## Substitution energy and density of states near the Fermi level of point defects in crystals that contain aluminium

The substitution energy and density of states near the Fermi level of 14 point defects in crystals that contain aluminium, calculated at the PBEsol level with GPAW, are listed in the table.

```
crystal     crystal structure                      defect  substitution energy (eV)  DOS within 0.4 eV of the Fermi level (states/eV per atom)
AlBSb2                    R3m  Ga-doped, cell of 28 atoms                    −0.129                                                       0.09
NbAl3                  I4/mmm  Ge-doped, cell of 36 atoms                     0.382                                                       0.16
AlB2                   P6/mmm  Cu-doped, cell of 24 atoms                     0.643                                                       0.13
Al4CuPt                  I422  Ag-doped, cell of 24 atoms                     2.263                                                       0.36
Mg16ScAl12              I-43m  Sn-doped, cell of 29 atoms                     0.024                                                       0.41
AlAgTe2                  P3m1  Pb-doped, cell of 36 atoms                     0.556                                                       0.21
Nb3Al5                   Pmmm  In-doped, cell of 32 atoms                     0.765                                                       0.53
SrAl4                  I4/mmm  La-doped, cell of 25 atoms                    −0.526                                                       0.33
La3AlC                  Pm-3m  Sb-doped, cell of 40 atoms                    −2.262                                                       0.73
AlNi2AuSb2                R3m  Pb-doped, cell of 24 atoms                     0.809                                                       0.42
Al3CoNi2                P-3m1  Cu-doped, cell of 36 atoms                     0.449                                                       0.53
Al10WMo                  P312  In-doped, cell of 36 atoms                     1.085                                                       0.19
Ti2Al9W                P4/mmm  Ge-doped, cell of 24 atoms                     0.426                                                       0.62
ZrAl3                  I4/mmm  Ga-doped, cell of 32 atoms                    −0.131                                                       0.26
```

The substitution energy and the density of states near the Fermi level of the listed crystals do not appear to be correlated in any clear way. Among the crystals listed, Ag-doped Al4CuPt exhibits the highest substitution energy, at 2.263 eV, while Sb-doped La3AlC exhibits the lowest, at −2.262 eV.

All defects are neutral. Their energies are given with respect to exchange of atoms with the pure elements.